### The mean nearest-neighbour distance and density of crystals that contain aluminium

The table below lists the mean nearest-neighbour distance and density of 12 crystals that contain aluminium, calculated with vdW-DF-C09 in SIESTA 5.4.2. Unlike the other columns, the mean atomic mass is obtained from the formula rather than from the calculations.

| crystal | mean nearest-neighbour distance (Å) | density (g/cm³) | mean atomic mass (u) |
|---|---|---|---|
| AlB3As2P2 (Cm) | 2.0761 | 3.754 | 33.90 |
| AlP (zinc blende) | 2.3856 | 2.302 | 28.98 |
| AlRh (CsCl type) | 2.5880 | 8.082 | 64.95 |
| Ti2Al6CuPt3 (Cmmm) | 2.7072 | 8.529 | 75.53 |
| AlBO3 (R-3c) | 1.4993 | 3.564 | 17.16 |
| Ti4AlMo2Sn (R-3m) | 2.7132 | 6.757 | 66.13 |
| AlIr (CsCl type) | 2.6014 | 13.430 | 109.60 |
| AlSb (zinc blende) | 2.6844 | 4.147 | 74.37 |
| MnAlCoSi (F-43m) | 2.4319 | 6.334 | 42.23 |
| AlAuTeSe (Pmm2) | 2.6825 | 7.366 | 107.63 |
| Al2Se3 (P-3m1) | 2.5268 | 4.407 | 58.18 |
| Al2AsP (P-4m2) | 2.4189 | 2.995 | 39.96 |

The largest mean nearest-neighbour distance in the table belongs to Ti4AlMo2Sn (2.7132 Å), the smallest to AlBO3 (1.4993 Å). For most pairs of crystals, the one with the larger mean nearest-neighbour distance also has the higher mean atomic mass. The trend does not hold for Ti4AlMo2Sn and AlIr. Although the mean nearest-neighbour distance of Ti4AlMo2Sn is larger, at 2.7132 Å compared with 2.6014 Å, its mean atomic mass is lower: 66.13 u against 109.60 u. With a mean nearest-neighbour distance of 2.7132 Å for Ti4AlMo2Sn and 2.6825 Å for AlAuTeSe, the two crystals are almost equal in this respect. Their mean atomic mass, however, is 66.13 u and 107.63 u.